The following table contains calculated formation energy and mean nearest-neighbour distance for 9 crystals that contain silicon. The calculations were done with PBEsol in VASP. Unlike the other columns, the mean atomic mass was not calculated but obtained from the formula.

```
crystal	structure	mean atomic mass (u)	formation energy (eV/atom)	mean nearest-neighbour distance (Å)
Mg2Si2GeO8	C2/m	23	-2.556	1.716
TiWSi2O8	Imm2	35	-2.562	1.797
Si7C5	P3m1	21	0.102	1.853
TiSiN	Pmn2_1	30	-0.638	1.911
Si4SnC	P1	41	0.203	2.029
Ni7PtSi4	Pmm2	60	-0.565	2.320
TiNbMo2Si4	Pmm2	56	-0.404	2.588
SiSnPb	C2/m	118	0.243	2.591
Hf6SiSnB	P-6	137	-0.554	2.653
```

- Hf6SiSnB has the largest mean nearest-neighbour distance in the table, at 2.653 Å, while the smallest mean nearest-neighbour distance, 1.716 Å, belongs to Mg2Si2GeO8.
- Crystals with a larger mean nearest-neighbour distance tend to have a higher mean atomic mass as well, although the trend is not without exceptions.
- This does not hold for Si7C5 and Mg2Si2GeO8. Although the mean nearest-neighbour distance of Si7C5 is larger (1.853 Å compared with 1.716 Å), its mean atomic mass of 21 u is lower than the 23 u of Mg2Si2GeO8.
- TiNbMo2Si4 and SiSnPb have nearly the same mean nearest-neighbour distance (2.588 Å and 2.591 Å), but clearly different mean atomic masses (56 u and 118 u).